### Band gap, lattice parameter a and formation energy of crystals of space group R-3

Below are band gap, lattice parameter a and formation energy for 7 crystals of space group R-3. Every value is a calculated result. The calculations used rev-vdW-DF2 and were run in VASP 6.6.1.

| crystal | band gap (eV) | a (Å) | formation energy (eV/atom) |
|---|---|---|---|
| GePTe3 | 0.000 | 6.9646 | 0.09 |
| Zr2TiSe6 | 0.000 | 6.3899 | -1.28 |
| Sn2O3 | 2.441 | 5.3954 | -1.64 |
| TiCl3 | 0.000 | 5.9559 | -1.79 |
| TiNb2Se6 | 0.000 | 6.0193 | -0.95 |
| CrSiTe3 | 0.404 | 6.8132 | -0.13 |
| MgGeO3 | 3.813 | 4.9836 | -2.35 |

Crystals with a larger lattice parameter a mostly have a higher formation energy as well. Compare Zr2TiSe6 with TiNb2Se6. The lattice parameter a is 6.3899 Å for Zr2TiSe6 and 6.0193 Å for TiNb2Se6, so it is larger for Zr2TiSe6. The formation energy is -1.28 eV/atom for Zr2TiSe6 and -0.95 eV/atom for TiNb2Se6, which is lower for Zr2TiSe6. The formation energy ranges from -2.35 eV/atom for MgGeO3 to 0.09 eV/atom for GePTe3.